Below are 6 crystals of space group P-3m1. Their minimum direct gap and effective hole mass were computed at the PBEsol level with CP2K 2026.2. The geometries used here come from an earlier relaxation with HSE06. Note on the mass column: it comes from the formula alone, not from the calculations.

| crystal | mean atomic mass (u) | minimum direct gap (eV) | hole mass (mₑ) |
|---|---|---|---|
| Ba3Zr2PbO9 | 63.0 | 3.337 | 1.13 |
| Ba3Zr2HfO9 | 61.1 | 3.455 | 1.12 |
| Ba3Zr2TiO9 | 52.4 | 2.672 | 1.11 |
| SrCaO2 | 39.9 | 3.252 | 0.76 |
| SrPbO2 | 81.7 | 0.733 | 0.64 |
| MgZn2P2 | 43.4 | 1.135 | 0.27 |

The largest minimum direct gap in the table belongs to Ba3Zr2HfO9, at 3.455 eV. The smallest belongs to SrPbO2, at 0.733 eV. Compare any two crystals in the table. In most cases, the one with the larger minimum direct gap also has the larger effective hole mass.

Ba3Zr2HfO9 and Ba3Zr2PbO9 run against this tendency. Although Ba3Zr2HfO9 has the larger minimum direct gap (3.455 eV, compared with 3.337 eV for Ba3Zr2PbO9), its effective hole mass of 1.12 mₑ is smaller than the 1.13 mₑ of Ba3Zr2PbO9. Consider only the 3 crystals that contain zirconium. Their mean minimum direct gap comes to 3.155 eV. The remaining crystals give a mean of 1.707 eV.